The following 12 crystals of three elements were calculated with mBJ. The program was VASP. The table shows their band gaps. The geometries were not relaxed with the same method. They had been relaxed with PBEsol in advance. The mean atomic mass is not a result of the calculations. It follows directly from the formula.

| crystal | band gap (eV) | mean atomic mass (u) |
|---|---|---|
| MgCd2Te3 (Imm2) | 2.30 | 105.32 |
| MgNiF4 (Cmmm) | 6.51 | 26.50 |
| ZrTiO4 (I4_1/a) | 4.14 | 33.85 |
| AlGa2Sb3 (Imm2) | 1.23 | 88.62 |
| GaInSb2 (P-4m2) | 0.44 | 107.02 |
| HfGeO4 (Pmn2_1) | 6.42 | 52.52 |
| TaHO3 (R-3c) | 3.80 | 45.99 |
| Zn2CdO3 (Cm) | 1.95 | 48.53 |
| ZnBe2H6 (C222) | 6.89 | 9.94 |
| Hf3SiO8 (P2/m) | 4.70 | 57.63 |
| CsAgO (I4/mmm) | 2.59 | 85.59 |
| Pb4TeSe3 (Pm-3m) | 0.62 | 149.16 |

The band gap spans a range from 0.44 eV for GaInSb2 to 6.89 eV for ZnBe2H6. Crystals with a higher mean atomic mass tend to have a smaller band gap. The rule is not strict.

Not every pair follows this. HfGeO4 has a mean atomic mass of 52.52 u, and ZrTiO4 one of 33.85 u. The band gap of HfGeO4 is larger, however, at 6.42 eV compared with 4.14 eV. Hf3SiO8 is a further exception. Its mean atomic mass is higher than that of TaHO3, 57.63 u against 45.99 u. Yet its band gap is larger, 4.70 eV against 3.80 eV.